**Current results on volume per atom and band gap for crystals of three elements**

I have now computed volume per atom and band gap for 20 crystals of three elements with PBE+D3(BJ), running Quantum ESPRESSO 7.5, and the results are collected in the following table.

| crystal | volume per atom (Å³) | band gap (eV) |
|---|---|---|
| Al3B5N8 (P3m1) | 9.755 | 0.00 |
| Al2PN (P3m1) | 14.849 | 0.00 |
| CuSbSe2 (Immm) | 26.806 | 0.00 |
| HgBiO2 (P2_1/m) | 18.084 | 0.00 |
| Al2TeSe2 (R-3m) | 22.774 | 0.00 |
| LaIBr (P-3m1) | 35.872 | 0.00 |
| B4AsN3 (P-6m2) | 11.452 | 0.38 |
| In2SeS (P3m1) | 27.766 | 0.48 |
| NaSbSe2 (R-3m) | 25.073 | 0.67 |
| ZnGeN2 (R-3m) | 9.550 | 0.84 |
| InAlN2 (Pmn2_1) | 12.748 | 1.06 |
| LiSbO2 (P4mm) | 13.996 | 1.30 |
| GeSiC2 (I-42d) | 11.095 | 1.54 |
| InAgCl4 (C2/m) | 25.062 | 1.79 |
| Ga4N3Cl3 (Cm) | 19.169 | 1.87 |
| AlB7N8 (Pmm2) | 9.733 | 2.05 |
| AlBN2 (P-3m1) | 12.282 | 2.11 |
| Cd2Br3Cl (Fmm2) | 32.250 | 2.45 |
| NaSi2N3 (Cmc2_1) | 10.583 | 4.38 |
| RbClO3 (R3m) | 17.915 | 5.13 |

For the 4 entries that contain chlorine, I get a mean band gap of 2.81 eV. The other crystals give a mean of 0.93 eV. In this table, the band gap and the volume per atom show no clear connection.